### Computed electron affinity, ionisation energy and band gap of films with (100) faces that contain oxygen

We run GPAW with HSE06@PBE on 12 films with (100) faces that contain oxygen and report their calculated electron affinity, ionisation energy and band gap in the table. A relaxation with PBEsol precedes these calculations and fixes the structures.

| crystal | crystal structure | film | electron affinity (eV) | ionisation energy (eV) | band gap (eV) |
|---|---|---|---|---|---|
| Mg4ZnO5(100) | – | 13 Å, Mg at the surface | 3.885 | 5.66 | 1.78 |
| Ta3P3Se2O13(100) | – | 10 Å, Se at the surface | 4.086 | 6.13 | 2.04 |
| LaAgSO(100) | P4/nmm | 8.1 Å | 2.454 | 4.73 | 2.28 |
| MgPbO2(100) | P4/nmm | 8.0 Å | 2.867 | 5.67 | 2.81 |
| Mg2SiSnO6(100) | – | 10 Å, Sn at the surface | 3.631 | 7.81 | 4.18 |
| HfGeO4(100) | I-4m2 | 5.7 Å | 3.432 | 7.69 | 4.26 |
| Ta2O5(100) | Pmmn | 7.7 Å | 3.183 | 7.65 | 4.46 |
| YNbO4(100) | P2_1 | 5.1 Å | 3.397 | 7.93 | 4.54 |
| ZrHfO4(100) | Pmmn | 8.9 Å | 1.386 | 6.26 | 4.87 |
| ZrO2(100) | P4_2/nmc | 9.0 Å | 1.356 | 6.26 | 4.90 |
| HfO2(100) | – | 10 Å, O at the surface | 2.434 | 8.41 | 5.98 |
| SiO2(100) | P2_1 | 8.7 Å | 2.590 | 9.64 | 7.05 |

Where the band gap is larger, the ionisation energy is usually higher too. ZrHfO4(100) and Mg2SiSnO6(100) run against this tendency: ZrHfO4(100) has the larger band gap of the two (4.87 eV against 4.18 eV), yet its ionisation energy, 6.26 eV, is lower than that of Mg2SiSnO6(100), 7.81 eV.

ZrO2(100) and HfGeO4(100) likewise break the pattern. ZrO2(100) shows the larger band gap, 4.90 eV compared with 4.26 eV, but its ionisation energy is lower, at 6.26 eV compared with 7.69 eV for HfGeO4(100). The ionisation energy reaches its maximum for SiO2(100) (9.64 eV) and its minimum for LaAgSO(100) (4.73 eV).